## Mean nearest-neighbour distance and surface energy of films with (100) faces

The table lists mean nearest-neighbour distance and surface energy for 13 films with (100) faces, all calculated with MEAM in LAMMPS.

| crystal | crystal structure | film | mean nearest-neighbour distance (Å) | surface energy (J/m²) |
|---|---|---|---|---|
| FeCo(100) | Cmmm | 5.6 Å | 2.39 | 2.45 |
| CoCu(100) | C2/m | 4.1 Å | 2.43 | 1.39 |
| CrNi3(100) | I4/mmm | 5.2 Å | 2.44 | 1.93 |
| Ni3Cu(100) | I4/mmm | 3.5 Å | 2.44 | 1.73 |
| Ni5Pt(100) | Cmmm | 3.6 Å | 2.46 | 1.93 |
| Co6Pd(100) | C2/m | 11.8 Å | 2.46 | 2.33 |
| NiCu2(100) | Immm | 6.2 Å | 2.46 | 1.56 |
| CoCu2(100) | I4/mmm | 6.1 Å | 2.48 | 1.59 |
| MnFeNi2(100) | I-4m2 | 7.0 Å | 2.48 | 2.03 |
| Ni2Pd(100) | Immm | 6.5 Å | 2.50 | 1.82 |
| Ni3Pt2(100) | C2/m | 3.7 Å | 2.51 | 1.92 |
| Cu2Pt(100) | C2/m | 15.8 Å | 2.56 | 1.94 |
| NiPt(100) | C2/m | 8.7 Å | 2.58 | 1.70 |

No clear trend links the surface energy to the mean nearest-neighbour distance here. Of all entries, FeCo(100) shows the highest surface energy (2.45 J/m²) and CoCu(100) the lowest (1.39 J/m²). Averaged over the 5 crystals that contain copper, the surface energy is 1.64 J/m². The remaining crystals average 2.01 J/m².